Crystals that contain arsenic: minimum direct gaps

In the following table I have gathered the minimum direct gaps of 12 crystals that contain arsenic, which were obtained from PBEsol calculations carried out in GPAW 26.7.0. The mean atomic mass is included for comparison, and it is obtained from the chemical formula rather than from the calculations.

| crystal | structure | minimum direct gap (eV) | mean atomic mass (u) |
|---|---|---|---|
| Ca3In2As4 | Pnnm | 0.184 | 72.2 |
| AlGa4InAs6 | P3m1 | 0.234 | 72.5 |
| FeAs4 | C2/c | 0.290 | 71.1 |
| FeAsCl | Pmn2_1 | 0.434 | 55.4 |
| Ga3As2P | P6_3mc | 0.798 | 65.0 |
| Al2BAs3 | Imm2 | 0.901 | 48.3 |
| TaNb2AsO10 | P4mm | 0.915 | 43.0 |
| SrMg2As2 | P-3m1 | 1.539 | 57.2 |
| Ga5AsP4 | Cm | 1.549 | 54.7 |
| TaAsO4 | Pmn2_1 | 2.123 | 53.3 |
| Zn3As2S2Cl8 | C2/m | 2.366 | 46.2 |
| AsF3 | Fm-3m | 2.713 | 33.0 |

The minimum direct gap ranges from 0.184 eV for Ca3In2As4, which has the smallest minimum direct gap, up to 2.713 eV for AsF3, which has the largest minimum direct gap. The minimum direct gap and the mean atomic mass appear to be inversely linked, since a larger minimum direct gap generally comes with a lower mean atomic mass in this set. When TaAsO4 and TaNb2AsO10 are compared, the tendency is reversed: TaAsO4 has the larger minimum direct gap, 2.123 eV against 0.915 eV, yet its mean atomic mass is higher, 53.3 u against 43.0 u.